Each row holds one of 17 films with (11-20) faces. The columns give the density of states near the Fermi level and work function, calculated with LDA in SIESTA. Before these calculations, all structures were relaxed with PBE.

| crystal | crystal structure | film | DOS within 0.2 eV of the Fermi level (states/eV per atom) | work function (eV) |
|---|---|---|---|---|
| CoPdSeO(11-20) | R3m | 4.8 Å | 1.152 | 5.170 |
| Si2GeC(11-20) | P3m1 | 5.2 Å | 0.487 | 5.070 |
| CoNiPt2Si2(11-20) | R3m | 7.7 Å | 0.696 | 5.069 |
| CoNi2IrSi6Ge2(11-20) | – | 8 Å, Ir at the surface | 0.375 | 5.026 |
| AgW2(11-20) | CdI2 type | 4.6 Å | 0.919 | 4.981 |
| CoNiSi3Ge(11-20) | – | 8 Å, Co at the surface | 0.448 | 4.973 |
| MoP(11-20) | WC type | 4.9 Å | 0.434 | 4.856 |
| Si2Ge5C3(11-20) | R3m | 3.5 Å | 0.378 | 4.852 |
| IrRuSi4(11-20) | R-3m | 6.0 Å | 0.452 | 4.840 |
| CuAuSn2(11-20) | P-3m1 | 4.3 Å | 0.515 | 4.550 |
| FePd(11-20) | R-3m | 8.1 Å | 0.912 | 4.543 |
| TaSiC2(11-20) | P3m1 | 8.0 Å | 0.257 | 4.183 |
| TaNbN2(11-20) | P-6m2 | 4.4 Å | 0.836 | 3.846 |
| ZrMoN2(11-20) | P-6m2 | 6.0 Å | 0.887 | 3.490 |
| Ti2NCl(11-20) | P-6m2 | 9.0 Å | 0.729 | 3.449 |
| TiWN(11-20) | P3m1 | 7.5 Å | 0.676 | 3.374 |
| Nb2C(11-20) | CdI2 type | 7.8 Å | 0.638 | 3.240 |

The density of states near the Fermi level and the work function show no clear relation in this table. The mean work function is 3.540 eV for the 4 crystals that contain nitrogen. It is 4.719 eV for the remaining crystals. Among these crystals, the work function is largest for CoPdSeO(11-20) (5.170 eV). It is smallest for Nb2C(11-20) (3.240 eV).